**Calculated minimum direct gap, birefringence and refractive index of crystals of three elements**

Here we look at 6 crystals of three elements. For each of them the table gives the minimum direct gap, birefringence and refractive index, calculated with r2SCAN+D3(BJ) in the unnamed plane-wave code.

\begin{tabular}{lrrr}
\hline
crystal & minimum direct gap (eV) & birefringence, extraordinary less ordinary index & long-wavelength refractive index \\
\hline
AlAgO2 (P3m1) & 2.40 & 0.115 & 2.23 \\
RbTaO3 (cubic perovskite) & 3.01 & 0.000 & 2.27 \\
KNbO3 (R3m) & 3.56 & -0.088 & 2.23 \\
KNbO3 (R-3) & 4.52 & -0.321 & 1.90 \\
NaNbO3 (R-3) & 4.60 & -0.385 & 1.94 \\
LiNbO3 (R-3) & 4.42 & -0.387 & 2.05 \\
\hline
\end{tabular}

The minimum direct gap and the birefringence tend to move in opposite directions: where the minimum direct gap is larger, the birefringence is mostly lower. KNbO3 (R-3) and LiNbO3 are one example that goes against this tendency. KNbO3 (R-3) has the larger minimum direct gap (4.52 eV against 4.42 eV), but its birefringence is higher: -0.321 against -0.387. Of all the crystals listed, AlAgO2 has the highest birefringence, at 0.115. The lowest birefringence belongs to LiNbO3, at -0.387.